The change in volume per atom and distance to the site's neighbours of 11 point defects in crystals that contain antimony were calculated with PBEsol by means of the unnamed code. The values are reported in the table below.

| crystal | crystal structure | defect | change in volume (%) | mean distance to neighbours (Å) |
|---|---|---|---|---|
| FeNiSb | R3m | Au-doped, cell of 24 atoms | 3.091 | 2.66 |
| AlIn3Sb3N | R3m | Si-doped, +1.2% biaxial strain in the (0001) plane, cell of 32 atoms | 1.816 | 2.51 |
| K2TaSbO6 | P4/mmm | 8.33% N | 1.243 | 2.03 |
| Th2SbN2 | I4/mmm | Sn-doped, −2% biaxial strain in the (001) plane, cell of 25 atoms | 0.840 | 3.82 |
| Ga3SbAsP | P3m1 | 11.1% Te | 0.531 | 2.67 |
| GdSb | rock salt | 6.25% Mg | 0.247 | 3.22 |
| Ga3Sb2As | Cmc2_1 | 8.33% Si | 0.119 | 2.56 |
| GaInSb2 | C2 | 8.33% Se | -0.123 | 2.69 |
| Ga4CdSb4Se | R3m | S-doped, cell of 30 atoms | -1.052 | 2.50 |
| AlIn2Sb2As | P3m1 | 25% Si | -2.932 | 2.62 |
| Ga3SbAs2 | P3m1 | 12.5% C | -5.259 | 2.05 |

No clear relation between the distance to the site's neighbours and the change in volume per atom can be discerned in this table. The distance to the site's neighbours ranges from 2.03 Å for K2TaSbO6 with 8.33% N to 3.82 Å for Sn-doped Th2SbN2.